## Calculated density of states near the Fermi level and work function of films that contain silicon

The table below lists the density of states near the Fermi level and work function of 7 films that contain silicon, as calculated with revPBE in SIESTA 5.4.2. The geometries were not optimized anew: they had been relaxed beforehand with PBE.

| crystal | crystal structure | film | DOS within 0.2 eV of the Fermi level (states/eV per atom) | work function (eV) |
|---|---|---|---|---|
| CoNiIrSi6(100) | I4mm | 7.7 Å | 0.331 | 4.6 |
| NiSi2(110) | fluorite | 17.3 Å | 0.297 | 4.5 |
| Pd2SiGe(100) | Pmn2_1 | 7.0 Å | 0.345 | 4.3 |
| Si2GeC(11-20) | R3m | 6.9 Å | 0.290 | 4.3 |
| TiCo2MoSi2(100) | Pmn2_1 | 5.4 Å | 1.150 | 4.2 |
| Ni2SiGe(010) | Pmc2_1 | 11.5 Å | 0.504 | 3.9 |
| Ba2Sc2Si2GeSn(010) | – | 8 Å, Sn at the surface | 0.749 | 2.2 |

A general tendency may be observed here: the larger the work function, the lower, as a rule, the density of states near the Fermi level. One exception is CoNiIrSi6(100). Its work function of 4.6 eV exceeds the 4.3 eV of Si2GeC(11-20), while its density of states near the Fermi level, at 0.331 states/eV per atom, is higher than that of Si2GeC(11-20), at 0.290 states/eV per atom. Among these crystals, TiCo2MoSi2(100) has the highest density of states near the Fermi level and Si2GeC(11-20) the lowest.